The table below lists the volume per atom, density and density of states near the Fermi level of 16 crystals of space group P2_13, calculated with PBEsol in VASP. The column for mean atomic mass requires no calculation of the kind described above. It is determined by the formula.

```
crystal  mean atomic mass (u)  volume per atom (Å³)  density (g/cm³)  DOS within 0.2 eV of the Fermi level (states/eV per atom)
HfSn                    148.6                 21.86           11.288                                                        0.8
GaAu                    133.3                 17.53           12.630                                                        0.3
ZnPt                    130.2                 14.38           15.044                                                        0.4
ReGe                    129.4                 14.58           14.739                                                        0.7
PtSi                    111.6                 14.71           12.600                                                        0.2
MoSn                    107.3                 18.16            9.813                                                        0.9
PdGe                     89.5                 15.40            9.654                                                        0.3
AlAg                     67.4                 16.36            6.843                                                        0.2
NiGe                     65.7                 12.65            8.622                                                        0.4
MnGe                     63.8                 12.84            8.250                                                        0.7
GaFe                     62.8                 12.57            8.297                                                        0.8
TcSi                     62.5                 13.21            7.916                                                        0.7
MoSi                     62.0                 14.16            7.273                                                        0.7
TiGe                     60.2                 15.90            6.291                                                        1.0
AlCo                     43.0                 11.74            6.076                                                        0.8
MnSi                     41.5                 11.18            6.168                                                        0.7
```

Crystals with a larger volume per atom tend to have a higher mean atomic mass as well. The tendency does not hold for AlAg and ZnPt. Although the volume per atom of AlAg is larger (16.36 Å³, compared with 14.38 Å³), its mean atomic mass of 67.4 u is lower than the 130.2 u of ZnPt. The comparison of TiGe with NiGe gives one more exception. TiGe has the larger volume per atom (15.90 Å³, against 12.65 Å³ for NiGe), while its mean atomic mass of 60.2 u is nonetheless lower than the 65.7 u found for NiGe. Although the volume per atom is almost identical for ZnPt and MoSi, at 14.38 Å³ and 14.16 Å³, their mean atomic mass differs markedly: 130.2 u against 62.0 u.